Calculated transverse speed of sound, elastic constant C11 and minimum direct gap for crystals of three elements

The table lists 16 crystals of three elements. For each, it gives the transverse speed of sound, elastic constant C11 and minimum direct gap. All values were calculated with HSE06 in VASP 6.6.1.

```
crystal	transverse speed of sound (km/s)	C11 (GPa)	minimum direct gap (eV)
B2PN (P-4m2)	8.48	546.55	1.3
TaIrSn (half-Heusler)	2.54	312.27	2.4
TaIrGe (half-Heusler)	2.58	312.07	2.5
NbRuAs (half-Heusler)	3.07	300.96	2.5
ZrIrSb (half-Heusler)	2.78	274.13	2.6
TiIrSb (half-Heusler)	2.71	267.58	2.6
ZrSiS4 (I4_1/amd)	3.68	142.93	2.7
ZrSiSe4 (I4_1/amd)	2.68	116.51	1.9
MgSiAs2 (I-42d)	3.01	107.59	1.8
CsZnAs (P-6m2)	2.11	88.05	1.1
MgCdSe2 (P-4m2)	1.96	78.23	2.5
MgPbP2 (I-42d)	2.38	77.50	1.1
CsZnSb (P-6m2)	1.89	70.02	1.1
Cd2SeS (I-42d)	1.85	68.17	1.8
MgCdTe2 (P-4m2)	1.73	61.50	2.3
Rb2PtCl6 (Fm-3m)	1.33	18.86	3.5
```

The transverse speed of sound tends to follow the elastic constant C11. Crystals whose elastic constant C11 is higher mostly have a transverse speed of sound that is higher. An exception is TaIrSn compared with ZrSiS4. Its elastic constant C11 is higher: 312.27 GPa versus 142.93 GPa. Its transverse speed of sound is lower: 2.54 km/s versus 3.68 km/s. A further exception follows. For TaIrGe, the elastic constant C11 is 312.07 GPa. For MgSiAs2, it is 107.59 GPa. So TaIrGe has the higher elastic constant C11. But the transverse speed of sound of TaIrGe is lower, at 2.58 km/s against 3.01 km/s for MgSiAs2.